For 10 crystals that contain silicon, the elastic constant C13, Poisson's ratio and volume per atom listed here were calculated with PET-OMat-S, using UPET.

```
crystal      structure  C13 (GPa)  Poisson's ratio  volume per atom (Å³)
NbSi4C5            R3m      78.74           0.2875                11.264
Co6Pt2SiGe3       P3m1     119.38           0.4108                12.735
Si3GeC2         P6_3mc      97.76           0.3128                13.157
MnSi2           P4/mmm     110.89           0.2931                13.314
Co2PtSi6         P-3m1     121.28           0.3453                13.921
HfFePdSi2        I-4m2     121.65           0.3098                14.631
Ti2RuSi2        P4/mbm     109.96           0.2641                14.697
CeNi2SiGe         I4mm      91.29           0.3154                16.072
Zr2SiGeS2        P-4m2      68.50           0.2141                17.509
SrLi2Si2        I4/mmm      15.97           0.1607                21.353
```

Crystals with a higher Poisson's ratio mostly have a higher elastic constant C13 as well. For CeNi2SiGe, the Poisson's ratio of 0.3154 exceeds the 0.2931 of MnSi2, yet its elastic constant C13 is lower, 91.29 GPa against 110.89 GPa, contrary to the trend. Co6Pt2SiGe3 and HfFePdSi2 likewise run against the tendency, since Co6Pt2SiGe3 combines a higher Poisson's ratio (0.4108 versus 0.3098 for HfFePdSi2) with an elastic constant C13 of 119.38 GPa, which is lower than the 121.65 GPa found for HfFePdSi2.

It should be kept in mind that calculations like these say nothing about whether each crystal can be made, and some are known only on paper.